Calculated values of density of states near the Fermi level and work function across films with (110) faces

The table below lists the calculated density of states near the Fermi level and work function of 18 films with (110) faces. All values were obtained with PBEsol in Quantum ESPRESSO. The crystal structures used here had been relaxed beforehand with a different method, PBE.

```json
[
  {"crystal": "TlAs(110)", "crystal structure": "zinc blende", "film": "13.5 Å", "DOS within 0.2 eV of the Fermi level (states/eV per atom)": 0.05, "work function (eV)": 4.6},
  {"crystal": "ZnAu(110)", "crystal structure": "CsCl type", "film": "13.5 Å", "DOS within 0.2 eV of the Fermi level (states/eV per atom)": 0.31, "work function (eV)": 5.0},
  {"crystal": "TiC(110)", "crystal structure": "rock salt", "film": "12.3 Å", "DOS within 0.2 eV of the Fermi level (states/eV per atom)": 0.36, "work function (eV)": 4.0},
  {"crystal": "NaBi(110)", "crystal structure": "P4/mmm", "film": "9.7 Å", "DOS within 0.2 eV of the Fermi level (states/eV per atom)": 0.45, "work function (eV)": 3.2},
  {"crystal": "MoAsP(110)", "crystal structure": "Cmc2_1", "film": "12.4 Å", "DOS within 0.2 eV of the Fermi level (states/eV per atom)": 0.51, "work function (eV)": 5.0},
  {"crystal": "Al2NiRh(110)", "crystal structure": "P4/mmm", "film": "4.2 Å", "DOS within 0.2 eV of the Fermi level (states/eV per atom)": 0.57, "work function (eV)": 4.9},
  {"crystal": "MnNi(110)", "crystal structure": "P4/mmm", "film": "12.5 Å", "DOS within 0.2 eV of the Fermi level (states/eV per atom)": 0.58, "work function (eV)": 4.7},
  {"crystal": "TiRu(110)", "crystal structure": "CsCl type", "film": "13.1 Å", "DOS within 0.2 eV of the Fermi level (states/eV per atom)": 0.64, "work function (eV)": 4.5},
  {"crystal": "In(110)", "crystal structure": "bcc", "film": "5.4 Å", "DOS within 0.2 eV of the Fermi level (states/eV per atom)": 0.65, "work function (eV)": 4.1},
  {"crystal": "InP(110)", "crystal structure": "rock salt", "film": "5.9 Å", "DOS within 0.2 eV of the Fermi level (states/eV per atom)": 0.69, "work function (eV)": 4.7},
  {"crystal": "V2CN(110)", "crystal structure": "P4/mmm", "film": "10.3 Å", "DOS within 0.2 eV of the Fermi level (states/eV per atom)": 0.70, "work function (eV)": 4.2},
  {"crystal": "NbMo(110)", "crystal structure": "CsCl type", "film": "13.7 Å", "DOS within 0.2 eV of the Fermi level (states/eV per atom)": 0.82, "work function (eV)": 4.6},
  {"crystal": "Hf4CuAuPt2(110)", "crystal structure": "–", "film": "9 Å, Au at the surface", "DOS within 0.2 eV of the Fermi level (states/eV per atom)": 0.85, "work function (eV)": 4.2},
  {"crystal": "K(110)", "crystal structure": "bcc", "film": "14.9 Å", "DOS within 0.2 eV of the Fermi level (states/eV per atom)": 0.90, "work function (eV)": 2.4},
  {"crystal": "AlFe2Sn(110)", "crystal structure": "–", "film": "8 Å, Sn at the surface", "DOS within 0.2 eV of the Fermi level (states/eV per atom)": 0.96, "work function (eV)": 4.3},
  {"crystal": "NiPtRu2(110)", "crystal structure": "P4mm", "film": "3.8 Å", "DOS within 0.2 eV of the Fermi level (states/eV per atom)": 1.56, "work function (eV)": 5.3},
  {"crystal": "V(110)", "crystal structure": "bcc", "film": "8.5 Å", "DOS within 0.2 eV of the Fermi level (states/eV per atom)": 1.62, "work function (eV)": 4.9},
  {"crystal": "Pd(110)", "crystal structure": "–", "film": "12 Å, Pd at the surface", "DOS within 0.2 eV of the Fermi level (states/eV per atom)": 2.33, "work function (eV)": 4.9}
]
```

Within this table, the work function and the density of states near the Fermi level show no clear relation to each other. Of all the entries, Pd(110) reaches the highest density of states near the Fermi level, 2.33 states/eV per atom, whereas TlAs(110) shows the lowest, 0.05 states/eV per atom.